Films with (010) faces: work function, surface energy and band gap

What follows is a table of 9 films with (010) faces together with their work function, surface energy and band gap. The values are not measured but calculated, using PBE as implemented in GPAW with local orbitals.

```
crystal          crystal structure    film  work function (eV)  surface energy (J/m²)  band gap (eV)
YTlGe(010)                    Cmcm  20.7 Å               3.440                   0.88           0.00
Pt2SiGe(010)                Pmn2_1  11.6 Å               4.771                   1.23           0.00
Si6Ge2SnC3(010)                 Cm   5.4 Å               5.028                   1.36           0.00
CuAuSn8(010)                  C222   5.9 Å               3.768                   0.36           0.00
SiGe2Sn3C6(010)                 Cm   5.1 Å               4.700                   1.69           0.00
TaPO(010)                   P2_1/c  11.4 Å               4.621                   1.22           0.00
BiSb(010)                   P2_1/m   9.0 Å               3.892                   0.35           0.00
W2SiGe3(010)                  Amm2   9.4 Å               4.442                   1.77           0.00
CoReP(010)                    Pnma   7.6 Å               5.048                   2.38           0.00
```

Of the crystals listed, CoReP(010) has the highest surface energy, 2.38 J/m², and BiSb(010) the lowest, at 0.35 J/m². A tendency can be seen between the two properties, in that a larger work function usually comes with a higher surface energy. The tendency does not hold everywhere. Compared with W2SiGe3(010), Pt2SiGe(010) has the larger work function (4.771 eV against 4.442 eV) but a surface energy that is lower, 1.23 J/m² against 1.77 J/m². A similar work function does not imply a similar surface energy, as Si6Ge2SnC3(010) and CoReP(010) show: their work functions of 5.028 eV and 5.048 eV nearly coincide, while their surface energies are 1.36 J/m² and 2.38 J/m².